Here we give the band gaps of 10 crystals that contain indium. The values come from WC calculations in FLEUR MaX-R8.1. The atomic positions and cells had been relaxed with PBE+D3(BJ) before these runs. The calculations do not give the mean atomic mass. We obtain it from the formula.

| crystal | structure | mean atomic mass (u) | band gap (eV) |
|---|---|---|---|
| InAgCl4 | C2/m | 61 | 1.705 |
| GaInS2 | P6_3mc | 62 | 0.858 |
| Ga3InSe3S | P3m1 | 74 | 0.585 |
| InSe | P-6m2 | 97 | 0.168 |
| In2TeS | P3m1 | 97 | 0.157 |
| VInTe4 | P-6m2 | 113 | 0.000 |
| InSb | P4/nmm | 118 | 0.000 |
| InSe | zinc blende | 97 | 0.000 |
| In4Se3S3 | P2/m | 79 | 0.000 |
| In3Sb2N | Immm | 100 | 0.000 |

Crystals with a higher mean atomic mass mostly have a smaller band gap. There are exceptions. Among the departures from this tendency is InSe (P-6m2). Its mean atomic mass of 97 u exceeds the 79 u of In4Se3S3, whereas its band gap (0.168 eV) is larger than the 0.000 eV found for In4Se3S3. InAgCl4 and GaInS2 are close in mean atomic mass, with 61 u and 62 u. In band gap they are far apart, at 1.705 eV and 0.858 eV.